A comparison of Grüneisen parameter and Young's modulus across crystals of space group P4/nmm

This section turns to 11 crystals of space group P4/nmm, whose Grüneisen parameter and Young's modulus were computed with PBEsol as implemented in VASP 6.6.1 and are listed in the table that follows.

<table>
<tr><th>crystal</th><th>Grüneisen parameter at 300 K</th><th>Young's modulus (GPa)</th></tr>
<tr><td>TiCu</td><td>1.56</td><td>177.2</td></tr>
<tr><td>NaFeAs</td><td>0.98</td><td>85.2</td></tr>
<tr><td>ZrAg</td><td>1.69</td><td>139.7</td></tr>
<tr><td>LiBeP</td><td>1.27</td><td>110.5</td></tr>
<tr><td>NaZnAs</td><td>1.41</td><td>59.8</td></tr>
<tr><td>BaHI</td><td>1.66</td><td>43.2</td></tr>
<tr><td>TaSiBi</td><td>1.69</td><td>203.1</td></tr>
<tr><td>KNaTe</td><td>1.46</td><td>24.9</td></tr>
<tr><td>HfGeS</td><td>1.65</td><td>225.7</td></tr>
<tr><td>BaIF</td><td>1.70</td><td>44.1</td></tr>
<tr><td>ZrSiSe</td><td>1.46</td><td>200.1</td></tr>
</table>

In this table, the Young's modulus and the Grüneisen parameter do not appear to be related in any clear way. Within this set, BaIF has the largest Grüneisen parameter, at 1.70, whereas NaFeAs has the smallest Grüneisen parameter, at 0.98.